Table: work function, mean nearest-neighbour distance and surface energy of films with (110) faces

This table holds work function, mean nearest-neighbour distance and surface energy of 14 films with (110) faces, each computed with PBEsol using the unnamed plane-wave code.

| crystal | crystal structure | film | work function (eV) | mean nearest-neighbour distance (Å) | surface energy (J/m²) |
|---|---|---|---|---|---|
| YBi(110) | rock salt | 13.2 Å | 3.882 | 3.08 | 1.0 |
| ZrRu(110) | CsCl type | 13.7 Å | 4.218 | 2.74 | 2.3 |
| In2Ir(110) | antifluorite | 11.2 Å | 4.417 | 2.70 | 1.1 |
| Pt5Rh(110) | P4/mmm | 3.9 Å | 5.787 | 2.66 | 2.3 |
| YNiBi(110) | half-Heusler | 9.0 Å | 3.556 | 2.65 | 1.3 |
| In2CoNi(110) | P4/mmm | 4.4 Å | 4.416 | 2.63 | 1.2 |
| Ta5CoMo4(110) | P4/mmm | 4.5 Å | 4.612 | 2.54 | 2.9 |
| IrRuSi2(110) | P4/mmm | 6.3 Å | 5.039 | 2.48 | 1.1 |
| Zn2NiCu(110) | Pmmm | 4.2 Å | 4.673 | 2.47 | 1.4 |
| AlPd(110) | P2_13 | 3.4 Å | 4.444 | 2.44 | 1.8 |
| Cu(110) | fcc | 6.3 Å | 4.461 | 2.44 | 1.9 |
| AlCo(110) | CsCl type | 8.0 Å | 4.951 | 2.41 | 2.5 |
| Co3Ru2Si5(110) | P4/mmm | 8.1 Å | 4.804 | 2.34 | 1.3 |
| TaNbN2(110) | Cmc2_1 | 8.2 Å | 3.092 | 2.11 | 3.2 |

- The work function ranges from 3.092 eV for TaNbN2(110) to 5.787 eV for Pt5Rh(110).
- This table shows no consistent relation between the mean nearest-neighbour distance and the work function.
- The mean nearest-neighbour distance of Pt5Rh(110) is 2.66 Å, that of In2CoNi(110) is 2.63 Å, nearly the same. The work function is 5.787 eV for Pt5Rh(110) but 4.416 eV for In2CoNi(110).